**Notes on single layers: energy above the bulk and mean nearest-neighbour distance**

Below you find the energy above the bulk and mean nearest-neighbour distance for 6 single layers. The numbers are calculated values. We used rev-vdW-DF2 in VASP.

| crystal | energy above the bulk (J/m²) | mean nearest-neighbour distance (Å) |
|---|---|---|
| Sb4Te3Se3 | 0.35 | 2.905 |
| Ge2SeS | 0.49 | 2.468 |
| GaSb3Te2Se4 | 0.35 | 2.787 |
| FeTe | 0.42 | 2.550 |
| GaGeBiTe4 | 0.37 | 2.926 |
| ZrPt2Te3Se3 | 0.38 | 2.602 |

Crystals with a higher energy above the bulk tend to have a smaller mean nearest-neighbour distance. The tendency does not always hold. For GaGeBiTe4 the energy above the bulk is 0.37 J/m², for GaSb3Te2Se4 it is 0.35 J/m². The mean nearest-neighbour distance of GaGeBiTe4 is 2.926 Å, which is larger than the 2.787 Å of GaSb3Te2Se4.